### Computed volume per atom and entropy at 298 K for a set of crystals with the zinc-blende structure

This table collects the volume per atom and entropy at 298 K of 11 crystals with the zinc-blende structure. The values come from PET-OMAD-S calculations carried out in UPET.

| crystal | volume per atom (Å³) | entropy at 298 K (J/(K·mol of atoms)) |
|---|---|---|
| TiN | 11.766 | 16.21 |
| SiGe | 21.204 | 25.95 |
| AlSb | 29.152 | 32.56 |
| BSb | 17.813 | 21.79 |
| GaSb | 28.513 | 39.31 |
| InSb | 34.598 | 43.85 |
| GeSn | 28.514 | 39.67 |
| InP | 25.416 | 32.18 |
| BP | 11.534 | 10.76 |
| ZnTe | 28.012 | 40.81 |
| GeC | 11.886 | 14.63 |

At the two ends of the range in volume per atom stand InSb, with 34.598 Å³, and BP, with 11.534 Å³. A larger volume per atom generally goes with a higher entropy at 298 K. The trend does not hold for AlSb against ZnTe. Although AlSb has a larger volume per atom, 29.152 Å³ compared with 28.012 Å³, its entropy at 298 K of 32.56 J/(K·mol of atoms) is lower than the 40.81 J/(K·mol of atoms) of ZnTe. For the 4 entries that contain antimony, the mean volume per atom comes to 27.519 Å³. For the rest it is 19.762 Å³. In the series BSb 17.813 Å³, AlSb 29.152 Å³, GaSb 28.513 Å³, InSb 34.598 Å³, only one element changes, moving down its group, but the volume per atom neither rises nor falls throughout.